Calculated values of volume per atom and density for crystals of space group R3m

We calculated the volume per atom and density of 16 crystals of space group R3m with PBEsol in VASP 6.6.1. The table reports the results. The mean atomic mass is not a result of the calculations. It follows directly from the formula.

\begin{tabular}{lrrr}
\hline
crystal & volume per atom (Å³) & mean atomic mass (u) & density (g/cm³) \\
\hline
Cd5Te2Se3 & 30.6 & 105.42 & 5.7 \\
BaHfPt2Bi2 & 27.0 & 187.32 & 11.5 \\
ZnRhP2 & 18.4 & 57.56 & 5.2 \\
SrTiNi2Bi2 & 22.0 & 111.81 & 8.4 \\
Al5Sb2P3 & 23.7 & 47.14 & 3.3 \\
Ag3Au3Sn2 & 18.5 & 143.99 & 12.9 \\
Li4ZnIn2Co & 15.2 & 47.71 & 5.2 \\
LiMg2Mn3O8 & 9.8 & 24.88 & 4.2 \\
In2Pd3PCl & 18.6 & 87.90 & 7.8 \\
Si6GePb3 & 25.6 & 86.27 & 5.6 \\
Al2B3As5 & 17.2 & 46.10 & 4.5 \\
ScZnAuO4 & 12.6 & 53.04 & 7.0 \\
GaIn6As5P2 & 26.6 & 85.37 & 5.3 \\
Ti2Mo2C3 & 11.1 & 46.24 & 6.9 \\
CoPdTeO & 15.6 & 77.24 & 8.2 \\
HfNbAl4C5 & 11.4 & 39.94 & 5.8 \\
\hline
\end{tabular}

Of all crystals in the table, Cd5Te2Se3 has the largest volume per atom, at 30.6 Å³. The smallest volume per atom belongs to LiMg2Mn3O8, at 9.8 Å³. The mean atomic mass and the volume per atom mostly rise together in this table. The tendency does not hold for Ag3Au3Sn2 and GaIn6As5P2. Although the mean atomic mass is higher for Ag3Au3Sn2, at 143.99 u compared with 85.37 u, its volume per atom of 18.5 Å³ is smaller than the 26.6 Å³ of GaIn6As5P2. Averaged over the 3 crystals that contain oxygen, the volume per atom is 12.7 Å³. For the remaining crystals the mean is 20.5 Å³. Similar mean atomic masses need not mean similar volumes per atom. For Al5Sb2P3 and Li4ZnIn2Co the mean atomic mass is 47.14 u and 47.71 u, while the volume per atom is 23.7 Å³ and 15.2 Å³.